Ionisation energy, minimum direct gap and interlayer binding energy in sheets that contain tellurium

Here we compare ionisation energy, minimum direct gap and interlayer binding energy for 6 sheets that contain tellurium. The values come from calculations with rev-vdW-DF2, run in VASP 6.6.1.

| crystal | form | ionisation energy (eV) | minimum direct gap (eV) | binding energy of the two layers (J/m²) |
|---|---|---|---|---|
| PbSb2Te4 | parallel, Te over a deeper Te | 5.0 | 0.39 | 0.3528 |
| PbBi2Te4 | parallel, Te over Bi | 5.3 | 0.74 | 0.2846 |
| MoTe2 | turned 180°, Te over Mo | 5.0 | 1.08 | 0.3769 |
| WTe2 | turned 180°, Te over Te | 4.9 | 1.13 | 0.2281 |
| GeBi2Te4 | parallel, Te over Bi | 5.1 | 0.73 | 0.2995 |
| SnSb2Te4 | parallel, Te over Sb | 4.9 | 0.43 | 0.3128 |

Compare minimum direct gap with ionisation energy. No clear pattern emerges in this table.